This table holds gap between filled and empty levels, outward shift of the neighbours and defect formation energy for 7 germanium vacancies in crystals that contain nitrogen, each obtained from r2SCAN calculations run in the unnamed plane-wave code.

| crystal | crystal structure | defect | gap between filled and empty levels (eV) | mean outward shift of neighbours (Å) | defect formation energy (eV) |
|---|---|---|---|---|---|
| Ge2SiN4 | Pm | Ge vacancy (site 1 of 4), cell of 41 atoms | 0.72 | 0.02 | 9.2 |
| Si2Ge3SnN8 | Pm | Ge vacancy (site 3 of 3), cell of 27 atoms | 0.00 | 0.05 | 9.0 |
| SiGe4SnN8 | I-4 | Ge vacancy, cell of 27 atoms | 0.52 | 0.07 | 7.7 |
| Ge2SnN4 | P2_1/m | Ge vacancy (site 1 of 2), cell of 27 atoms | 0.43 | 0.07 | 9.0 |
| LiGe2N3 | Cmc2_1 | Ge vacancy, cell of 35 atoms | 0.44 | 0.13 | 8.8 |
| SiGe3Sn2N8 | R3m | Ge vacancy, cell of 27 atoms | 0.00 | 0.17 | 6.8 |
| Hf3Ge3N8 | Imm2 | Ge vacancy (5-fold site), cell of 27 atoms | 1.58 | 0.56 | 3.5 |

4 entries contain tin. Their gap between filled and empty levels averages 0.24 eV, compared with 0.91 eV for the others. Defect formation energy and gap between filled and empty levels look unrelated across these entries. Energies are given for neutral defects, with atoms exchanged with the pure elements.